# Distance to the site's neighbours and change in volume per atom of point defects in crystals that contain carbon

Listed: 8 point defects in crystals that contain carbon, with their distance to the site's neighbours and change in volume per atom from SevenNet-l3i5 calculations in SevenNet.

\begin{tabular}{lrrrr}
\hline
crystal & crystal structure & defect & mean distance to neighbours (Å) & change in volume (\%) \\
\hline
TiC & rock salt & Ge-doped, cell of 54 atoms & 2.406 & 2.110 \\
Sc4C3 & R-3m & 4.76\% N & 2.401 & -0.786 \\
Si3C & P3m1 & 11.1\% P & 2.325 & 3.270 \\
HfC & rock salt & 6.25\% W & 2.247 & -1.048 \\
VWC2 & Pmm2 & 12.5\% B & 2.219 & 1.557 \\
GeC & rock salt & N-doped, cell of 32 atoms & 2.213 & -0.224 \\
Nb2GaC & P6\_3/mmc & Ti-doped, cell of 32 atoms & 2.150 & -0.444 \\
VSiC2 & P3m1 & Al-doped, cell of 36 atoms & 1.994 & 0.632 \\
\hline
\end{tabular}

Si3C with 11.1% P has the largest change in volume per atom in the table, 3.270 %, and HfC with 6.25% W the smallest, -1.048 %. Change in volume per atom and distance to the site's neighbours appear unrelated in these data.